### Values of substitution energy, change in volume per atom, density of states near the Fermi level and distance to the site's neighbours across magnesium-doped crystals

For this entry we calculated the substitution energy, change in volume per atom, density of states near the Fermi level and distance to the site's neighbours of 10 magnesium-doped crystals, using PBEsol as implemented in the unnamed code.

```
crystal    crystal structure                      defect  substitution energy (eV)  change in volume (%)  DOS within 0.4 eV of the Fermi level (states/eV per atom)  mean distance to neighbours (Å)
KNi2Se2               I4/mmm  Mg-doped, cell of 25 atoms                      -1.2                  3.05                                                        0.9                            2.532
GaCuTe2                  R3m  Mg-doped, cell of 28 atoms                      -0.8                  2.92                                                        0.2                            2.762
Ta2AgSb3               P-4m2  Mg-doped, cell of 24 atoms                      -0.3                  0.30                                                        0.5                            2.827
ZrAg5                 P4/mmm  Mg-doped, cell of 24 atoms                      -0.2                  0.53                                                        0.5                            2.962
GaIn2Sb3                P3m1  Mg-doped, cell of 24 atoms                       0.0                  0.83                                                        0.2                            2.781
InNi3Sn2              P6/mmm  Mg-doped, cell of 36 atoms                       0.0                 -0.26                                                        0.4                            2.636
LiNi2P2               I4/mmm  Mg-doped, cell of 25 atoms                       0.1                  0.70                                                        0.5                            2.899
LaAg2                   Imma  Mg-doped, cell of 24 atoms                       0.2                  0.61                                                        0.8                            3.148
Ti3Al5Co4                 Pm  Mg-doped, cell of 24 atoms                       1.4                  0.71                                                        0.7                            2.711
ScB2                  P6/mmm  Mg-doped, cell of 24 atoms                       2.4                 -0.39                                                        0.3                            2.524
```

No crystal in the table has a distance to the site's neighbours above that of Mg-doped LaAg2 (3.148 Å) or below that of Mg-doped ScB2 (2.524 Å). Do not look for a trend between the density of states near the Fermi level and the distance to the site's neighbours here, because the table does not show one. If we take only the 3 crystals that contain silver, the distance to the site's neighbours averages 2.979 Å. Over the remaining crystals it averages 2.692 Å. All defects here are neutral. Their energies refer to atoms exchanged with the pure elements.